Calculated minimum optical phonon frequency and elastic constant C11 of crystals of space group P4/mmm

This table summarises the minimum optical phonon frequency and elastic constant C11 of 13 crystals of space group P4/mmm. Each value comes from a PBE calculation run in the unnamed code.

| crystal | min. optical phonon at Γ (cm⁻¹) | C11 (GPa) |
|---|---|---|
| Ba2ScTaO6 | −114 | 298 |
| SrCaGe2O6 | 87 | 284 |
| TiAu2MoO6 | −231 | 310 |
| Sr2TiNbO6 | 84 | 337 |
| La2TlCdAg4 | −31 | 74 |
| Sr2GaSbO6 | 82 | 283 |
| BaSnSO2 | −114 | 184 |
| Al2CoRu | 173 | 302 |
| BaSrPb2O6 | −102 | 206 |
| Fe2NiRu | 142 | 202 |
| Lu2Ga8Cu | 57 | 117 |
| BaSrNb2O6 | 67 | 277 |
| CaAg2IN | 51 | 88 |

In this table, the elastic constant C11 and the minimum optical phonon frequency show no clear relationship. Should any phonon frequency in the table be negative, it is to be read as imaginary, and the structure is then not stable in this form.